Below you will find density and minimum direct gap of 15 crystals that contain germanium. The numbers come from rev-vdW-DF2 calculations run in CP2K 2026.2. The mean atomic mass column is worked out from the formula and is not an output of the calculations.

| crystal | structure | density (g/cm³) | minimum direct gap (eV) | mean atomic mass (u) |
|---|---|---|---|---|
| GeBi2Te4 | R3m | 7.0 | 0.378 | 143.0 |
| Cd4SiGeO8 | P2/m | 6.9 | 0.625 | 48.5 |
| GeSn3O8 | Cmmm | 6.4 | 0.350 | 46.4 |
| ScGeBiTe4 | R3m | 6.3 | 0.834 | 119.6 |
| GeN2 | Pa-3 | 6.2 | 2.539 | 33.5 |
| GeSnTeSe | Pmn2_1 | 5.6 | 0.545 | 99.5 |
| Sc2GeTe4 | I-4m2 | 5.5 | 0.162 | 96.1 |
| GeC3 | P-4m2 | 5.2 | 1.485 | 27.2 |
| Ge3N4 | P6_3/m | 5.1 | 1.817 | 39.1 |
| SiGe3 | R3m | 4.4 | 0.154 | 61.5 |
| GeSiC2 | R3m | 4.4 | 2.104 | 31.2 |
| GaGe2SbS5 | P3m1 | 4.4 | 0.536 | 55.2 |
| GeS | Pnma | 4.1 | 1.311 | 52.3 |
| TiGe | zinc blende | 4.0 | 0.227 | 60.2 |
| GeH3F | P2_1/c | 2.4 | 5.412 | 18.9 |

Sorting by mean atomic mass mostly sorts by minimum direct gap in reverse: crystals with a higher mean atomic mass generally show a smaller minimum direct gap. ScGeBiTe4 goes against this: its mean atomic mass is higher than that of GeSn3O8 (119.6 u against 46.4 u), yet its minimum direct gap is larger (0.834 eV against 0.350 eV).

A further case is GeBi2Te4. With 143.0 u, it has the higher mean atomic mass compared with 61.5 u for SiGe3, yet its minimum direct gap of 0.378 eV is larger than the 0.154 eV found for SiGe3. The minimum direct gap is largest for GeH3F, at 5.412 eV, and smallest for SiGe3, at 0.154 eV.